Gallium-doped crystals compared by distance to the site's neighbours and change in volume per atom

With PET-OMAD-S in UPET 0.3.1, we calculate the distance to the site's neighbours and change in volume per atom of 10 gallium-doped crystals and list them below.

\begin{tabular}{lrrrr}
\hline
crystal & crystal structure & defect & mean distance to neighbours (Å) & change in volume (\%) \\
\hline
HfSiC2 & R3m & Ga-doped, cell of 28 atoms & 2.126 & 1.109 \\
TaSiC2 & P3m1 & Ga-doped, cell of 32 atoms & 2.042 & 0.981 \\
MgZnO2 & R-3m & Ga-doped, cell of 28 atoms & 2.062 & 0.837 \\
Si3Ge4C & R3m & Ga-doped, cell of 32 atoms & 2.381 & 0.690 \\
Si & diamond & Ga-doped, cell of 32 atoms & 2.374 & 0.504 \\
Si7Sn & P-43m & Ga-doped, cell of 32 atoms & 2.430 & 0.418 \\
AlRe3 & Cmcm & Ga-doped, cell of 24 atoms & 2.679 & 0.057 \\
SiGe2Pb & R3m & Ga-doped, cell of 28 atoms & 2.502 & 0.025 \\
ZnHgTeS & P3m1 & Ga-doped, cell of 32 atoms & 2.352 & -0.832 \\
Hg2TeSe & R3m & Ga-doped, cell of 28 atoms & 2.585 & -1.017 \\
\hline
\end{tabular}

Where the distance to the site's neighbours is larger, the change in volume per atom tends to be smaller. Ga-doped Si7Sn and Ga-doped ZnHgTeS break the tendency. The distance to the site's neighbours is larger for Ga-doped Si7Sn (2.430 Å, against 2.352 Å), while the change in volume per atom is larger for Ga-doped Si7Sn (0.418 %, against -0.832 %). The distance to the site's neighbours ranges from 2.042 Å for Ga-doped TaSiC2 to 2.679 Å for Ga-doped AlRe3. If we take the 3 crystals that contain carbon, their distance to the site's neighbours averages 2.183 Å. The rest average 2.426 Å.